Values: surface energy and mean nearest-neighbour distance of 10 films with (001) faces, obtained from PET-MAD-S 1.6 calculations run in UPET.

| crystal | crystal structure | film | surface energy (J/m²) | mean nearest-neighbour distance (Å) |
|---|---|---|---|---|
| Ta2NbC3(001) | Immm | 18.9 Å | 3.59 | 2.1945 |
| Cd3Se2S(001) | Immm | 17.7 Å | 0.59 | 2.7266 |
| ZrTiO4(001) | P2/c | 7.7 Å | 1.22 | 1.9232 |
| Zr2Ag(001) | I4/mmm | 6.1 Å | 2.55 | 2.9434 |
| LaNbO4(001) | I4_1/a | 5.9 Å | 0.78 | 1.9426 |
| Nb5Te4(001) | I4/m | 5.5 Å | 1.04 | 2.7228 |
| ZrGe2(001) | Cmcm | 7.5 Å | 1.31 | 2.6391 |
| WPbO4(001) | I4_1/a | 6.0 Å | 0.32 | 1.9053 |
| CaBr2(001) | Pnnm | 4.3 Å | 0.27 | 2.7882 |
| MgZn(001) | C2/m | 4.6 Å | 0.91 | 2.7097 |

At the extremes of mean nearest-neighbour distance stand Zr2Ag(001) with 2.9434 Å and WPbO4(001) with 1.9053 Å. These data show no clear trend of mean nearest-neighbour distance with surface energy.